Each row gives one of 10 crystals that contain scandium, with the volume per atom, elastic constant C13, Debye temperature and shear modulus calculated with r2SCAN in the unnamed code.

| crystal | structure | volume per atom (Å³) | C13 (GPa) | elastic Debye temperature (K) | shear modulus (GPa) |
|---|---|---|---|---|---|
| La3ScGe3 | P-6m2 | 28.947 | 40.6 | 247.3 | 29.1 |
| Sc2InN3 | P4/mmm | 11.825 | 126.5 | 706.1 | 137.7 |
| Sc2AlCo | P4/mmm | 17.662 | 73.6 | 436.9 | 48.9 |
| YSc2InAs4 | I4/mmm | 22.480 | 43.0 | 345.7 | 47.6 |
| LuSc2AlO6 | R3 | 11.284 | 121.1 | 588.8 | 90.0 |
| ScAlGaInO6 | R3 | 10.573 | 127.1 | 633.5 | 96.8 |
| Y3Sc2InP6 | P3m1 | 21.211 | 57.7 | 423.9 | 54.0 |
| Sc6AsN5 | P31m | 15.815 | 105.7 | 445.0 | 40.4 |
| Sc3AlN4 | P4/mmm | 10.720 | 127.0 | 948.7 | 171.3 |
| ScSe | NiAs type | 20.649 | 72.6 | 390.9 | 52.5 |

As a rule, the elastic constant C13 is lower where the volume per atom is larger, with some exceptions. Sc2InN3 runs against this: its volume per atom is larger than that of LuSc2AlO6 (11.825 Å³ against 11.284 Å³), yet its elastic constant C13 is higher (126.5 GPa against 121.1 GPa).